Calculated values of defect formation energy, maximum gap near the Fermi level and outward shift of the neighbours are given for 11 aluminium vacancies. All calculations were carried out in VASP 6.6.1 at the PBEsol level.

| crystal | crystal structure | defect | defect formation energy (eV) | max. gap near the Fermi level (eV) | mean outward shift of neighbours (Å) |
|---|---|---|---|---|---|
| AlInAs2 | P-4m2 | Al vacancy, −2.4% biaxial strain in the (001) plane, cell of 31 atoms | 3.55 | 0.506 | -0.37 |
| Al5InSb6 | C222 | Al vacancy (site 2 of 3), cell of 23 atoms | 2.41 | 0.696 | -0.26 |
| Al2Ga3InP6 | P-4m2 | Al vacancy, cell of 23 atoms | 4.81 | 0.996 | -0.06 |
| GaAl3As4 | Cm | Al vacancy (site 3 of 3), cell of 31 atoms | 3.91 | 1.132 | -0.25 |
| Al7Te10 | R32 | Al vacancy (site 1 of 3), cell of 33 atoms | 1.05 | 1.237 | -0.18 |
| GaAl3N4 | P3m1 | Al vacancy (site 1 of 3), +3% biaxial strain in the (0001) plane, cell of 31 atoms | 8.86 | 1.906 | 0.23 |
| ScAl3N4 | Pm-3m | Al vacancy, cell of 31 atoms | 6.91 | 2.067 | 0.16 |
| AlGa2InO6 | R3 | Al vacancy, cell of 39 atoms | 12.67 | 2.460 | 0.19 |
| AlN | wurtzite | Al vacancy, −0.5% biaxial strain in the (0001) plane, cell of 35 atoms | 6.61 | 3.287 | 0.18 |
| MgZnAl4O8 | F-43m | Al vacancy, cell of 27 atoms | 12.02 | 3.768 | 0.19 |
| ScAlO3 | R3c | Al vacancy, cell of 39 atoms | 12.38 | 4.405 | 0.16 |

The outward shift of the neighbours and the defect formation energy largely increase together: the higher the defect formation energy, the larger the outward shift of the neighbours in most cases. One deviation is found for the Al vacancy in AlInAs2 and the Al vacancy in Al7Te10. The defect formation energy is 3.55 eV for the Al vacancy in AlInAs2 and 1.05 eV for the Al vacancy in Al7Te10, while the outward shift of the neighbours is -0.37 Å and -0.18 Å, so the outward shift of the neighbours of the Al vacancy in AlInAs2 is smaller despite its higher defect formation energy. Among the listed crystals, the defect formation energy of the Al vacancy in AlGa2InO6 is highest and that of the Al vacancy in Al7Te10 is lowest, with 12.67 eV and 1.05 eV respectively.

Defects are modelled as neutral. The atoms added or removed are exchanged with the pure elements in the energies given.